This table holds effective hole mass and density for 7 crystals of three elements. The calculations used r2SCAN+SOC as implemented in the unnamed code.

```
crystal           hole mass (mₑ)  density (g/cm³)
InBN2 (R3m)                0.361              6.0
MgWN2 (P6_3/mmc)           0.376             10.1
LaHO (Fddd)                1.195              4.9
VAg3O4 (I-42m)             1.592              6.0
Hf3SnO8 (I-42m)            1.605              9.7
VCu3O4 (I-42m)             1.860              5.5
KBiO2 (R-3m)               2.435              6.7
```

MgWN2 has the highest density, at 10.1 g/cm³. LaHO has the lowest density, at 4.9 g/cm³. In this set, the density does not follow the effective hole mass in any clear way. With 1.592 mₑ and 1.605 mₑ, VAg3O4 and Hf3SnO8 are nearly equal in effective hole mass. Their density is not: 6.0 g/cm³ versus 9.7 g/cm³.